**Table of band gaps, crystals of space group R3m that contain sulfur**

We calculated band gaps for 12 crystals of space group R3m that contain sulfur. The runs used LDA in GPAW 26.7.0. Results are in the table. Before these calculations, the structures were relaxed with rev-vdW-DF2. The mean atomic mass is not a calculated result. It follows from the formula.

```
crystal	mean atomic mass (u)	band gap (eV)
NiPtTeS	103.36	0.00
ZrPbSe2S	97.69	0.00
NbS2	52.34	0.00
ZrPbS3	78.92	0.00
Ge4Se3S	69.94	0.15
SrGeS3	51.29	0.16
Ge4SeS3	58.21	0.29
SrSnS3	60.50	0.30
Ge2TeS	76.23	0.51
HgPbS2	117.98	0.58
ZnPbS2	84.17	0.62
WS2	82.65	0.94
```

No clear link between the band gap and the mean atomic mass appears in these results.